Using VASP with r2SCAN-L, the density and lattice parameter a were calculated for 16 crystals with the rock-salt structure. The table shows the results. The mean atomic mass follows from the chemical formula alone and did not need any calculation.

| crystal | mean atomic mass (u) | density (g/cm³) | a (Å) |
|---|---|---|---|
| TaGe | 126.8 | 11.653 | 5.248 |
| PbS | 119.6 | 7.428 | 5.981 |
| PdTe | 117.0 | 8.855 | 5.599 |
| ZnS | 48.7 | 4.945 | 5.077 |
| AlP | 29.0 | 3.017 | 5.034 |
| HgS | 116.3 | 8.962 | 5.566 |
| MgO | 20.2 | 3.628 | 4.194 |
| YSb | 105.3 | 5.891 | 6.193 |
| InTe | 121.2 | 6.561 | 6.261 |
| ZnO | 40.7 | 6.806 | 4.298 |
| TaO | 98.5 | 14.457 | 4.489 |
| GaSe | 74.3 | 5.925 | 5.504 |
| TaC | 96.5 | 14.302 | 4.475 |
| CaO | 28.0 | 3.383 | 4.793 |
| ZrN | 52.6 | 7.220 | 4.592 |
| CdO | 64.2 | 8.006 | 4.741 |

Looking at the lattice parameter a column, the largest value belongs to InTe (6.261 Å) and the smallest to MgO (4.194 Å). On the whole, the mean atomic mass is higher where the lattice parameter a is larger. Against this tendency, ZnS has a larger lattice parameter a than TaO (5.077 Å against 4.489 Å) and still a lower mean atomic mass (48.7 u against 98.5 u). A second exception involves AlP and TaC. AlP has the larger lattice parameter a (5.034 Å against 4.475 Å), yet its mean atomic mass of 29.0 u is lower than the 96.5 u found for TaC.